Here we report the surface energy and work function for 18 films with (010) faces that contain germanium, all calculated with PBEsol using GPAW 26.7.0.

```
crystal,crystal structure,film,surface energy (J/m²),work function (eV)
NiGe(010),Pnma,3.4 Å,1.514,4.9
Sr2LiGe3(010),Pnnm,17.6 Å,0.419,2.5
Nb2GeS(010),Imm2,6.9 Å,2.432,4.5
Si4Ge6SnPb(010),Cm,18.3 Å,1.094,4.7
TiNiGe2(010),Pmn2_1,11.5 Å,1.306,4.0
Si4GeC(010),Imm2,7.2 Å,1.149,4.9
TiGe2(010),Immm,3.5 Å,1.270,4.8
TaWSi2Ge2(010),Amm2,9.3 Å,2.205,4.3
TiSiGe(010),Fdd2,8.6 Å,1.963,4.0
Cu2GeSe3(010),Cc,5.9 Å,0.372,5.3
NbWSi3Ge(010),Amm2,9.2 Å,2.256,4.3
TiPtGe2(010),Pmc2_1,6.4 Å,1.527,4.8
Ge7C(010),Cm,5.7 Å,0.910,4.8
NiPdSiGe(010),P2_1/m,3.4 Å,1.567,4.6
SiGe3SnPb2C(010),Amm2,20.7 Å,0.820,4.4
GeSnSb2Te5(010),Cm,9.2 Å,0.335,4.5
Ni2SiGe(010),P2_1/m,3.4 Å,1.729,4.6
Y2Al2SiGe(010),Amm2,4.0 Å,1.344,3.7
```

In these data, the work function does not follow the surface energy in any clear way. The table's largest work function belongs to Cu2GeSe3(010) (5.3 eV), its smallest to Sr2LiGe3(010) (2.5 eV).